**Results for point defects in crystals that contain silicon: maximum gap near the Fermi level and outward shift of the neighbours**

For 9 point defects in crystals that contain silicon, the maximum gap near the Fermi level and outward shift of the neighbours were calculated in the unnamed plane-wave code at the r2SCAN+rVV10 level and are listed in the table.

| crystal | crystal structure | defect | max. gap near the Fermi level (eV) | mean outward shift of neighbours (Å) |
|---|---|---|---|---|
| Tl2SiF6 | Fm-3m | Tl vacancy, cell of 35 atoms | 4.9 | 0.236 |
| Si3Ge5Sn2 | C2 | Si vacancy (site 2 of 2), cell of 29 atoms | 0.4 | -0.313 |
| CdSiSnO5 | C2/c | Cd vacancy, cell of 47 atoms | 2.4 | 0.042 |
| Si3GeO8 | P1 | Ge-on-Si antisite (site 2 of 3), cell of 24 atoms | 5.4 | 0.077 |
| SiC4 | R-3m | C-on-Si antisite, cell of 70 atoms | 1.5 | -0.186 |
| Si3Ge2 | Imm2 | Ge vacancy (site 4 of 4), cell of 29 atoms | 0.2 | -0.214 |
| InCuSiSe4 | I-4 | Si vacancy, cell of 34 atoms | 1.1 | -0.496 |
| Ge2SiN4 | R3m | N vacancy (site 3 of 4), cell of 27 atoms | 1.2 | 0.009 |
| SiSnS4 | P-4m2 | Si-on-S antisite (next to 2 Si), cell of 24 atoms | 0.6 | 0.001 |

Sorting by outward shift of the neighbours roughly sorts by maximum gap near the Fermi level too: a larger outward shift of the neighbours mostly goes with a larger maximum gap near the Fermi level. Compare the Ge vacancy in Si3Ge2 and the Si vacancy in InCuSiSe4: the outward shift of the neighbours of the Ge vacancy in Si3Ge2 is larger (-0.214 Å against -0.496 Å), while its maximum gap near the Fermi level of 0.2 eV is smaller than the 1.1 eV of the Si vacancy in InCuSiSe4. The maximum gap near the Fermi level is largest for the Ge-on-Si antisite in Si3GeO8 and smallest for the Ge vacancy in Si3Ge2, with values of 5.4 eV and 0.2 eV.